We calculate the minimum direct gaps of 7 crystals that contain oxygen with PBE+D3 in Quantum ESPRESSO and collect the values in the table below. All structures were relaxed with PBE+D3(BJ) before these calculations. Unlike the other columns, the mean atomic mass follows directly from the formula.

| crystal | minimum direct gap (eV) | mean atomic mass (u) |
|---|---|---|
| ZnSiO3 (C2/m) | 3.088 | 28 |
| SeO2 (Pmc2_1) | 3.709 | 37 |
| Ge2CO2 (I-4m2) | 1.425 | 38 |
| Sb2CO5 (Imm2) | 1.314 | 42 |
| MgSnO2 (P4mm) | 1.948 | 44 |
| ZnSnO2 (P4mm) | 1.805 | 54 |
| Sn2CO2 (I-4m2) | 0.181 | 56 |

A higher mean atomic mass tends to go with a smaller minimum direct gap. Compare MgSnO2 with Ge2CO2: MgSnO2 has the higher mean atomic mass (44 u versus 38 u) but the larger minimum direct gap (1.948 eV versus 1.425 eV). The minimum direct gap ranges from 0.181 eV for Sn2CO2 to 3.709 eV for SeO2.